Below are the surface energy and mean nearest-neighbour distance of 19 films with (110) faces, as calculated using r2SCAN+D3(BJ) in the unnamed code.

| crystal | crystal structure | film | surface energy (J/m²) | mean nearest-neighbour distance (Å) |
|---|---|---|---|---|
| SrCaSbI(110) | P4/mmm | 13.2 Å | 0.36 | 3.18 |
| LaSe(110) | rock salt | 12.8 Å | 1.13 | 2.99 |
| Zr4AgAu(110) | P4/mmm | 4.6 Å | 1.99 | 2.84 |
| MgHgTe2(110) | I-42d | 13.7 Å | 0.36 | 2.76 |
| InAu3Sb2(110) | I4/mmm | 8.4 Å | 0.65 | 2.76 |
| Hf2InPt2Sb(110) | I-42d | 4.5 Å | 1.94 | 2.62 |
| TiAlCu2(110) | Heusler | 8.4 Å | 2.40 | 2.55 |
| TiSi2(110) | Fddd | 8.2 Å | 2.74 | 2.49 |
| GaAlP2(110) | I-42d | 5.8 Å | 1.19 | 2.33 |
| CdF2(110) | fluorite | 21.0 Å | 0.82 | 2.30 |
| Li2ClF(110) | P4/mmm | 11.8 Å | 0.05 | 2.13 |
| AuO(110) | P2_1/c | 14.0 Å | 1.37 | 2.01 |
| TiMoN(110) | I4_1md | 5.9 Å | 3.36 | 1.97 |
| Li2VO2F(110) | C2/m | 7.9 Å | 1.49 | 1.90 |
| ZnO(110) | P4_2/mnm | 9.8 Å | 1.31 | 1.89 |
| IrO2(110) | I4_1/amd | 5.5 Å | 1.89 | 1.86 |
| Mg2V2O7(110) | C2/m | 10.1 Å | 0.81 | 1.76 |
| SiO2(110) | rutile | 8.9 Å | 1.81 | 1.72 |
| ZnCN2(110) | I-42d | 9.3 Å | 0.51 | 1.39 |

Of the crystals listed, SrCaSbI(110) has the largest mean nearest-neighbour distance (3.18 Å) and ZnCN2(110) the smallest (1.39 Å). The surface energy and the mean nearest-neighbour distance do not appear to be related in any consistent way here.